## Calculated net spin moments per atom for crystals of three elements

Net spin moments per atom were calculated for 8 crystals of three elements with AM05 in Elk and are collected below. Before the runs, all structures had been relaxed with PBE. Mean atomic mass is not a calculated result. It follows from the formula.

| crystal | structure | mean atomic mass (u) | net moment per atom (μB) |
|---|---|---|---|
| MnNi2Ge | Heusler | 61.2 | 0.980 |
| MnHgS2 | P3m1 | 79.9 | 1.249 |
| AlFe2W | Heusler | 80.6 | 0.219 |
| VCo2Sn | Heusler | 71.9 | 0.711 |
| CaEuAl8 | Cmmm | 40.8 | 0.692 |
| MnAlFe2 | Heusler | 48.4 | 0.509 |
| AlFe2Mo | Heusler | 58.7 | 0.194 |
| Mn2BiCl | P-6m2 | 88.6 | 0.000 |

In this set, net spin moment per atom does not follow mean atomic mass in any clear way. Range of net spin moment per atom: from 0.000 μB for Mn2BiCl to 1.249 μB for MnHgS2.